Crystals that contain platinum: effective electron mass and band gap

Using the unnamed code at the r2SCAN level, we have calculated the effective electron mass and band gap of 6 crystals that contain platinum, and the table below sets them side by side. All crystal structures had first been relaxed with r2SCAN+rVV10, and the calculations were then carried out on those structures. Only the mean atomic mass stands apart from the calculated values, because it is determined by the formula.

| crystal | structure | electron mass (mₑ) | mean atomic mass (u) | band gap (eV) |
|---|---|---|---|---|
| PtO2 | CdI2 type | 0.874 | 76 | 1.68 |
| PtSn2Se3S3 | Cm | 0.761 | 85 | 1.17 |
| PtSnS4 | C2/m | 0.451 | 74 | 1.04 |
| HfPtS4 | C2/m | 0.405 | 84 | 0.79 |
| ZrPtS4 | C2/m | 0.416 | 69 | 0.78 |
| TiPtS4 | C2/m | 0.448 | 62 | 0.45 |

In the table, PtO2 has the largest effective electron mass and HfPtS4 the smallest, with values of 0.874 mₑ and 0.405 mₑ respectively. In most cases, a crystal with a larger band gap also has a larger effective electron mass, though this should be read as a tendency rather than a strict rule. The tendency does not hold for HfPtS4 and TiPtS4. With a larger band gap (0.79 eV against 0.45 eV), HfPtS4 still has a smaller effective electron mass (0.405 mₑ against 0.448 mₑ). Consider TiPtS4 0.448 mₑ, ZrPtS4 0.416 mₑ, HfPtS4 0.405 mₑ. Here one element moves down its group of the periodic table, and the effective electron mass drops steadily from one member to the next.